## Calculated surface energy and mean nearest-neighbour distance for films that contain magnesium

The 17 films that contain magnesium in the table come with their surface energy and mean nearest-neighbour distance. These are PET-OMat-S+D3(BJ) results from UPET.

| crystal | crystal structure | film | surface energy (J/m²) | mean nearest-neighbour distance (Å) |
|---|---|---|---|---|
| MgSe(11-20) | wurtzite | 8.4 Å | 0.59 | 2.5207 |
| MgTi2O5(001) | Cmcm | 5.1 Å | 1.46 | 1.8229 |
| LiMgP(10-10) | P-62m | 17.0 Å | 1.35 | 2.4964 |
| MgSiN2(110) | I-42d | 4.9 Å | 2.50 | 1.7707 |
| MgCdTe2(11-20) | P3m1 | 6.8 Å | 0.40 | 2.7644 |
| MgSiO3(100) | C2/m | 10.3 Å | 1.28 | 1.7781 |
| Mg2SiSnN4(100) | I-4 | 4.7 Å | 1.82 | 1.9044 |
| MgCd4TeS4(100) | I-4m2 | 8.6 Å | 0.51 | 2.5060 |
| Mg5ZnO6(100) | C2/m | 9.0 Å | 2.62 | 2.0477 |
| CaMgSi(010) | Pnma | 8.8 Å | 1.23 | 2.7549 |
| MgZn4Se4S(11-20) | R3m | 4.0 Å | 0.47 | 2.3697 |
| MgCdSe2(11-20) | P3m1 | 4.3 Å | 0.46 | 2.5439 |
| Mg2Zn3SnSe3S3(10-10) | P31m | 18.1 Å | 0.40 | 2.4218 |
| Mg2CdO3(110) | I4/mmm | 6.7 Å | 0.87 | 2.1254 |
| MgZnCd3Te5(11-20) | R3m | 4.5 Å | 0.34 | 2.7129 |
| MgZn3O4(11-20) | P3m1 | 8.1 Å | 1.34 | 1.9388 |
| Mg3HgTe2S2(11-20) | P3m1 | 6.5 Å | 0.43 | 2.5186 |

Of all entries, Mg5ZnO6(100) has the highest surface energy, 2.62 J/m². MgZnCd3Te5(11-20) has the lowest one, 0.34 J/m². Crystals with a higher surface energy mostly have a smaller mean nearest-neighbour distance. An example against the trend: CaMgSi(010) has a surface energy of 1.23 J/m², Mg2Zn3SnSe3S3(10-10) one of 0.40 J/m². The mean nearest-neighbour distance of CaMgSi(010) is 2.7549 Å, which is larger than 2.4218 Å for Mg2Zn3SnSe3S3(10-10). Mg5ZnO6(100) and MgSiO3(100) are another exception. Mg5ZnO6(100) has the higher surface energy, with 2.62 J/m² against 1.28 J/m². Yet its mean nearest-neighbour distance is larger, with 2.0477 Å against 1.7781 Å. LiMgP(10-10) has a surface energy of 1.35 J/m² and MgZn3O4(11-20) one of 1.34 J/m². Their mean nearest-neighbour distance values, 2.4964 Å and 1.9388 Å, lie well apart. 4 crystals in the table contain silicon. Their mean surface energy is 1.71 J/m², compared with 0.86 J/m² for the remaining ones.